**Crystals that contain barium compared by linear thermal expansion coefficient at 300 K and transverse speed of sound**

The table lists 9 crystals that contain barium with their linear thermal expansion coefficient at 300 K and transverse speed of sound. All values come from PBEsol calculations run in VASP.

| crystal | structure | linear thermal expansion at 300 K (×10⁻⁶/K) | transverse speed of sound (km/s) |
|---|---|---|---|
| BaCl2 | fluorite | 22 | 1.9 |
| BaPbF4 | P4/mmm | 26 | 2.0 |
| BaCu2O2 | I4_1/amd | 8 | 1.9 |
| BaAgSF | P4/nmm | 21 | 2.2 |
| BaAgAs | P-6m2 | 15 | 2.2 |
| BaSr3Te4 | Pm-3m | 15 | 2.0 |
| BaIr2P2 | I4/mmm | 9 | 2.4 |
| Ba2CuIO2 | R-3m | 12 | 1.7 |
| BaF2 | fluorite | 18 | 2.3 |

Put the transverse speed of sound next to the linear thermal expansion coefficient at 300 K. No clear pattern shows up in this set. In the table, BaIr2P2 has the highest transverse speed of sound. That value is 2.4 km/s. At the other end sits Ba2CuIO2, with 1.7 km/s.